The 16 germanium-doped crystals in the table below were calculated with PET-OMat-S in UPET, and for each we give the change in volume per atom, distance to the site's neighbours and substitution energy.

```
crystal	crystal structure	defect	change in volume (%)	mean distance to neighbours (Å)	substitution energy (eV)
Co	hcp	Ge-doped, cell of 36 atoms	0.582	2.522	-0.33
ScAlCl6	R-3	Ge-doped, cell of 32 atoms	2.858	2.521	3.17
GaAlP2	Pmc2_1	Ge-doped, cell of 32 atoms	1.148	2.422	1.78
Y2ScInN4	I-4m2	Ge-doped, cell of 32 atoms	0.012	2.346	0.83
GaInSbAs	R3m	Ge-doped, cell of 28 atoms	-2.057	2.583	0.38
AlInS3	R32	Ge-doped, cell of 30 atoms	-0.720	2.593	1.15
AlGa3In2As6	Pm	Ge-doped, cell of 24 atoms	0.750	2.523	0.93
LaBiO3	R3c	Ge-doped, cell of 30 atoms	0.015	2.380	0.91
Sn	diamond	Ge-doped, cell of 32 atoms	-1.188	2.732	0.16
Al4GaN5	R3m	Ge-doped, cell of 40 atoms	-0.502	1.896	0.83
Be4NiSi	F-43m	Ge-doped, cell of 24 atoms	6.176	2.225	2.56
AlNi	CsCl type	Ge-doped, cell of 32 atoms	0.204	2.482	1.07
Si3N4	I-43d	Ge-doped, cell of 28 atoms	1.489	1.856	2.39
MnCo2Si	Heusler	Ge-doped, cell of 32 atoms	0.750	2.474	0.79
GaIn2BiP2	P3m1	Ge-doped, cell of 24 atoms	-2.958	2.520	-0.06
Ga4CdAs4Se	R3m	Ge-doped, cell of 30 atoms	0.659	2.521	0.92
```

At the top end of the change in volume per atom values sits Ge-doped Be4NiSi with 6.176 %. At the bottom end is Ge-doped GaIn2BiP2 with -2.958 %. On the whole, the change in volume per atom rises with the substitution energy. One exception is given by Ge-doped AlInS3 and Ge-doped MnCo2Si: the substitution energy is higher for Ge-doped AlInS3 (1.15 eV) than for Ge-doped MnCo2Si (0.79 eV), while the change in volume per atom is smaller for Ge-doped AlInS3 (-0.720 %) than for Ge-doped MnCo2Si (0.750 %). Another case runs against the tendency as well. Although the substitution energy of Ge-doped Al4GaN5 (0.83 eV) is higher than that of Ge-doped Co (-0.33 eV), the change in volume per atom of Ge-doped Al4GaN5 is smaller than that of Ge-doped Co, with -0.502 % against 0.582 %. Averaged over the 3 crystals that contain silicon, the change in volume per atom is 2.805 %. For the remaining crystals it is -0.092 %. Each defect is neutral, and its energy is defined for atoms exchanged with the pure elements.